Crystals of space group Ia-3 compared by mean nearest-neighbour distance and density

This table covers 13 crystals of space group Ia-3 and gives mean nearest-neighbour distance and density for each. The values come from r2SCAN calculations run in VASP 6.6.1.

```
crystal  mean nearest-neighbour distance (Å)  density (g/cm³)
Ge                                      2.43            5.695
La2O3                                   2.42            5.896
Al                                      2.56            1.896
Al2O3                                   1.86            3.869
Si                                      2.32            2.545
Zn3P2                                   2.36            4.702
Ga2O3                                   1.94            6.220
Sc2O3                                   2.09            3.816
In2O3                                   2.14            6.993
Sn                                      2.84            6.130
C                                       1.45            3.569
Y2O3                                    2.25            5.021
Zn3As2                                  2.45            5.651
```

In2O3 has the highest density in the table, 6.993 g/cm³. Al has the lowest density, 1.896 g/cm³. Mean nearest-neighbour distance and density show no clear relation in this table. Compare Si (mean nearest-neighbour distance 2.32 Å, density 2.545 g/cm³) with Zn3P2 (mean nearest-neighbour distance 2.36 Å, density 4.702 g/cm³). The mean nearest-neighbour distance is nearly equal, the density is not.